All of the numbers in the following table come from calculations with GFN1-xTB, run in tblite. They give the minimum optical phonon frequency, Debye temperature and maximum zone-centre phonon frequency without LO shift of 8 crystals that contain carbon.

```
crystal   structure  min. optical phonon at Γ (cm⁻¹)  elastic Debye temperature (K)  max. phonon at Γ, no LO shift (cm⁻¹)
V4C3           Cmmm                            150.2                            583                                535.95
HfTi3CN3       P4mm                            108.3                            602                                556.83
Si3PbC4          Cm                            117.1                            618                                799.15
ZrSi5C6        P31m                            148.7                            722                                792.30
Ti5MoC6        C2/m                            159.8                            756                                600.82
Si5CN8          I-4                            238.0                            921                                829.28
Si2CN4       P2_1/m                            170.1                            932                               1098.70
SiC2           P3m1                            215.5                           1114                               1076.51
```

As a rule of thumb for this table, a higher Debye temperature mostly comes with a higher maximum zone-centre phonon frequency without LO shift, even if not every pair of crystals follows it. The comparison of Ti5MoC6 with Si3PbC4 goes against the trend. Although Ti5MoC6 has the higher Debye temperature of the two, 756 K rather than 618 K, its maximum zone-centre phonon frequency without LO shift is lower: 600.82 cm⁻¹ against 799.15 cm⁻¹. Reading down the column, we find that the Debye temperature is highest for SiC2, at 1114 K, and lowest for V4C3, at 583 K. Si5CN8 and Si2CN4 are close in Debye temperature, at 921 K and 932 K, but they differ clearly in maximum zone-centre phonon frequency without LO shift, which is 829.28 cm⁻¹ for Si5CN8 and 1098.70 cm⁻¹ for Si2CN4. Averaged over the 5 crystals that contain silicon, the Debye temperature is 861 K. For all the other crystals, the average is 647 K.